This table covers 13 films that contain beryllium. It shows the surface energy, ionisation energy and band gap of each. The values were computed with PBE, using VASP.

| crystal | crystal structure | film | surface energy (J/m²) | ionisation energy (eV) | band gap (eV) |
|---|---|---|---|---|---|
| Mg2BeCd2Te5(11-20) | R3m | 9.0 Å | 0.2 | 5.54 | 1.93 |
| BeCdTeSe(11-20) | P3m1 | 8.3 Å | 0.2 | 5.63 | 1.83 |
| BeCd2Se2S(010) | Imm2 | 12.3 Å | 0.3 | 5.41 | 1.36 |
| BeTe(11-20) | wurtzite | 16.0 Å | 0.4 | 5.22 | 2.18 |
| Zn3Be3Se2S4(010) | Cm | 11.2 Å | 0.4 | 6.12 | 2.86 |
| BeSe(11-20) | wurtzite | 7.3 Å | 0.4 | 6.19 | 3.22 |
| ZnBeO2(11-20) | P3m1 | 8.9 Å | 0.4 | 5.94 | 2.38 |
| ZnBe3TeSe2S(010) | Cm | 7.6 Å | 0.5 | 6.03 | 1.94 |
| BeO(100) | P4_2/mnm | 4.6 Å | 0.5 | 6.80 | 5.37 |
| LiBeAs(100) | P4/nmm | 9.4 Å | 0.6 | 4.21 | 1.06 |
| BeGeAs2(11-20) | R3m | 7.7 Å | 0.7 | 4.98 | 0.30 |
| LiBeP(100) | P4/nmm | 5.4 Å | 0.8 | 4.49 | 0.80 |
| ZnBe3O4(010) | Amm2 | 17.0 Å | 1.1 | 6.54 | 2.49 |

There is no clear trend of the surface energy with the band gap in this table.